### Crystals of space group P4/mmm that contain oxygen: Debye temperature, elastic constant C11 and shear modulus

This table holds calculated Debye temperature, elastic constant C11 and shear modulus for 12 crystals of space group P4/mmm that contain oxygen. The method is PBEsol, the unnamed program.

```
crystal      elastic Debye temperature (K)  C11 (GPa)  shear modulus (GPa)
SrZrAl2O6                            778.8      377.8               141.85
Ba2TaAlO6                            549.4      341.6               114.38
Ca2TiFeO6                            737.4      331.3               104.36
BaNaTi2O6                            651.8      299.9                99.11
Ba4Zr3SnO12                          524.5      312.4                97.33
BaHf2PbO6                            437.6      340.0                95.54
Ba2TaInO6                            454.5      311.8                86.13
Ba2NbInO6                            479.5      295.7                83.14
Ba2VInO6                             488.9      260.1                81.91
TiRuPb2O6                            431.1      304.4                79.87
Ca3ZnO4                              613.6      216.9                76.86
Y2Sc2O                               385.2      107.4                46.63
```

As a rule, where the shear modulus is higher, the elastic constant C11 is higher too. Against this tendency, BaNaTi2O6 has a higher shear modulus than BaHf2PbO6 (99.11 GPa against 95.54 GPa) and yet a lower elastic constant C11 (299.9 GPa against 340.0 GPa).